Point defects in crystals that contain arsenic and their defect formation energy, maximum shift of a host atom and outward shift of the neighbours

What follows is a table of 8 point defects in crystals that contain arsenic with their defect formation energy, maximum shift of a host atom and outward shift of the neighbours. None of the values is measured. All were calculated at the MACE-MPA-0 level using MACE.

```
crystal     crystal structure                                             defect  defect formation energy (eV)  max. shift of a host atom (Å)  mean outward shift of neighbours (Å)
AlGaIn2As4                R3m  Al-on-In antisite (site 1 of 2), cell of 32 atoms                        −0.526                          0.156                                 −0.14
Al2GaAsP2                  Cm  Ga-on-Al antisite (site 2 of 4), cell of 24 atoms                         0.344                          0.021                                  0.01
AlAs              zinc blende                As-on-Al antisite, cell of 54 atoms                         0.799                          0.063                                  0.06
Al8As5P3                   Cm  As-on-Al antisite (site 1 of 8), cell of 32 atoms                         1.891                          0.070                                  0.07
HfNi4As2             P4_2/mnm                Ni-on-Hf antisite, cell of 28 atoms                         2.342                          0.410                                 −0.02
In5As4P                   R3m         In vacancy (site 4 of 5), cell of 29 atoms                         2.589                          0.314                                 −0.27
AlGaAsP                  Pmm2                       As vacancy, cell of 31 atoms                         2.959                          0.470                                 −0.37
GaB5As6                    Cm         As vacancy (site 4 of 6), cell of 35 atoms                         3.039                          0.502                                  0.46
```

The maximum shift of a host atom spans from 0.021 Å for the Ga-on-Al antisite in Al2GaAsP2 up to 0.502 Å for the As vacancy in GaB5As6. If we compare the defect formation energy with the maximum shift of a host atom, we find that the two rise together for the most part. The As-on-Al antisite in AlAs does not fit this tendency: its defect formation energy is higher than that of the Al-on-In antisite in AlGaIn2As4 (0.799 eV against −0.526 eV), yet its maximum shift of a host atom is smaller (0.063 Å against 0.156 Å). If we separate out the 5 crystals that contain aluminium, their mean maximum shift of a host atom is 0.156 Å, against 0.409 Å for the rest.